The following 11 crystals of space group P3m1 were calculated with PET-OMat-S in UPET 0.3.1, and the table reports their Poisson's ratio and elastic constant C12.

```
crystal      Poisson's ratio  C12 (GPa)
InNi3AuBi               0.40        108
ScAgS2                  0.36         45
GaAuBi2                 0.46         33
GaCuSeS                 0.35         62
Cu2AgRh                 0.35        123
MoSiN2                  0.28        224
CoNi2Cu2Rh              0.31        130
GaIn5As3P3              0.27         38
ZnHgS2                  0.32         42
Co2Ni2SiGe              0.40        216
Al2In4Sb3P3             0.27         31
```

The elastic constant C12 and the Poisson's ratio appear to be unrelated for the crystals considered here. Calculations of this type leave open whether all of these crystals can be made, and a number of them exist only on paper.